**Crystals of four elements: formation energy, volume per atom and maximum atomic spin moment**

We calculate the formation energy, volume per atom and maximum atomic spin moment of 9 crystals of four elements with PBE+U, running VASP, and collect the results in this table. The mean atomic mass does not come from the calculations. It follows directly from the formula.

| crystal | structure | mean atomic mass (u) | formation energy (eV/atom) | volume per atom (Å³) | max. spin moment of an atom (μB) |
|---|---|---|---|---|---|
| Ba2GdTaO6 | I4/m | 71 | -3.57 | 15.7 | 6.8 |
| KLi7Fe2O6 | C2/m | 18 | -1.89 | 11.7 | 3.6 |
| NaLiCr2O4 | P2 | 25 | -2.31 | 10.1 | 2.9 |
| CoAgSnO4 | Imma | 50 | -1.36 | 12.2 | 0.0 |
| RbKCo2F8 | Pmmn | 33 | -2.57 | 15.3 | 3.2 |
| Sr2FeAs2O8 | C2/m | 39 | -2.37 | 16.4 | 3.8 |
| Li2NiO2F | C2/m | 21 | -2.08 | 8.5 | 1.1 |
| VMnInO6 | P4_2nm | 35 | -1.96 | 11.0 | 3.1 |
| LiTl2CoF6 | C2/c | 59 | -2.37 | 15.1 | 3.2 |

As a rule, though not without exceptions, the volume per atom is larger where the maximum atomic spin moment is larger. NaLiCr2O4 breaks the pattern relative to CoAgSnO4. Its maximum atomic spin moment is larger (2.9 μB against 0.0 μB), while its volume per atom is smaller (10.1 Å³ against 12.2 Å³).